### Elastic constant C13, density, band gap and Young's modulus of crystals of four elements

The elastic constant C13, density, band gap and Young's modulus shown here for 10 crystals of four elements were not measured but calculated, with HSE06 as implemented in the unnamed plane-wave code.

| crystal | structure | C13 (GPa) | density (g/cm³) | band gap (eV) | Young's modulus (GPa) |
|---|---|---|---|---|---|
| Al3CuP2Se2 | P-4m2 | 59.50 | 3.57 | 1.93 | 99 |
| HfMoSi2C4 | P3m1 | 131.14 | 6.45 | 0.00 | 101 |
| ZrTa2SiC4 | P3m1 | 144.99 | 8.10 | 0.00 | 167 |
| Zr3Al3Cu2Rh | P-62m | 107.74 | 6.41 | 0.00 | 176 |
| GaB2SbAs2 | P3m1 | 37.79 | 5.57 | 1.00 | 183 |
| Ca2ScBiO6 | R-3 | 78.65 | 5.46 | 4.07 | 187 |
| Zr3Al3Cu2Pt | P-62m | 106.43 | 7.37 | 0.00 | 202 |
| Ta2NbSiC4 | P3m1 | 155.36 | 8.46 | 0.00 | 239 |
| YAlCO | P6_3mc | 104.17 | 4.50 | 2.23 | 270 |
| Al4Co2RhRu | I4/mmm | 117.62 | 7.34 | 0.00 | 348 |

The elastic constant C13 ranged from 37.79 GPa for GaB2SbAs2 to 155.36 GPa for Ta2NbSiC4. A tendency was apparent for the density to be higher in crystals whose elastic constant C13 was higher. An exception to this tendency was HfMoSi2C4: its elastic constant C13 was higher than that of Zr3Al3Cu2Pt (131.14 GPa against 106.43 GPa), yet its density was lower (6.45 g/cm³ against 7.37 g/cm³). A further exception was YAlCO, which had a higher elastic constant C13 than GaB2SbAs2 (104.17 GPa against 37.79 GPa), yet its density of 4.50 g/cm³ was lower than that of GaB2SbAs2, at 5.57 g/cm³. For the rest of the table the mean elastic constant C13 was 87.41 GPa, whereas for the 3 crystals that contain silicon it was 143.83 GPa.